For 10 crystals of space group R-3m, I give the refractive index, minimum direct gap and longitudinal speed of sound below. These are calculated values, obtained with PBEsol as implemented in the unnamed plane-wave code.

| crystal | long-wavelength refractive index | minimum direct gap (eV) | longitudinal speed of sound (km/s) |
|---|---|---|---|
| Sc4InN5 | 3.235 | 1.344 | 8.610 |
| Sc2GaIn2N5 | 3.064 | 1.746 | 7.046 |
| SiGe5N8 | 2.574 | 2.127 | 8.839 |
| Si3Ge3N8 | 2.470 | 1.647 | 10.116 |
| GaCuO2 | 2.458 | 1.659 | 6.312 |
| AlGaCu2O4 | 2.426 | 2.120 | 6.861 |
| Ca3LiMgB3N6 | 2.147 | 2.677 | 7.725 |
| Ca2AuBrO2 | 2.107 | 2.770 | 4.087 |
| Cs4TiGeCl12 | 1.775 | 2.269 | 2.409 |
| Cs4HfGeCl12 | 1.732 | 2.559 | 2.279 |

For longitudinal speed of sound, the range runs from 2.279 km/s for Cs4HfGeCl12 up to 10.116 km/s for Si3Ge3N8. As a rule, the longitudinal speed of sound is higher where the refractive index is higher, with some exceptions. Sc4InN5 and Si3Ge3N8 do not fit the tendency. With 3.235 against 2.470, Sc4InN5 has the higher refractive index, while its longitudinal speed of sound of 8.610 km/s is lower than the 10.116 km/s of Si3Ge3N8. With refractive indices of 2.147 and 2.107, Ca3LiMgB3N6 and Ca2AuBrO2 are almost alike. Their longitudinal speeds of sound, 7.725 km/s and 4.087 km/s, are not.